This table gives calculated values of the maximum gap near the Fermi level, substitution energy and distance to the site's neighbours for 13 point defects in crystals that contain sulfur, with every calculation done in VASP 6.6.1 at the r2SCAN+D3(BJ) level.

```
crystal    crystal structure                      defect  max. gap near the Fermi level (eV)  substitution energy (eV)  mean distance to neighbours (Å)
SbSI                    Pnma  Si-doped, cell of 24 atoms                               1.182                      0.67                           2.1807
Pd3P2S8                P-3m1  As-doped, cell of 26 atoms                               1.647                      1.15                           2.2012
Ga3Se2S                 P3m1  As-doped, cell of 36 atoms                               0.847                      1.75                           2.3780
WS2                 P6_3/mmc  Ir-doped, cell of 24 atoms                               0.216                      4.12                           2.4444
Mo2TeSe2S               P3m1  As-doped, cell of 24 atoms                               0.445                      1.44                           2.5288
W2TeSeS2                P3m1  Mo-doped, cell of 24 atoms                               0.672                     −0.48                           2.5574
Sb2S3                   Pnma  Si-doped, cell of 40 atoms                               0.805                      3.28                           2.6531
ZrHfS4                 P-3m1  Se-doped, cell of 24 atoms                               1.150                      0.50                           2.6608
HfS2               CdI2 type  Cl-doped, cell of 27 atoms                               1.498                      0.00                           2.6694
Hf2Se3S                 P3m1  Zr-doped, cell of 24 atoms                               0.741                     −0.02                           2.6781
ZrTiSe2S2               P3m1  Br-doped, cell of 24 atoms                               0.313                     −0.21                           2.7068
HfSeS                 P2_1/m  Te-doped, cell of 24 atoms                               0.908                      1.48                           2.8597
BiSI                    Pnma  Te-doped, cell of 24 atoms                               1.072                      1.83                           3.1182
```

The two ends of the range of substitution energy are Ir-doped WS2, with the highest substitution energy of 4.12 eV, and Mo-doped W2TeSeS2, with the lowest substitution energy of −0.48 eV. The substitution energy does not follow the distance to the site's neighbours in any obvious pattern across this set of crystals. Although the distance to the site's neighbours of Si-doped Sb2S3 (2.6531 Å) is almost equal to that of Zr-doped Hf2Se3S (2.6781 Å), the two crystals differ clearly in substitution energy, with 3.28 eV and −0.02 eV. The defects are taken to be neutral, and their energies are given for atoms exchanged with the pure elements.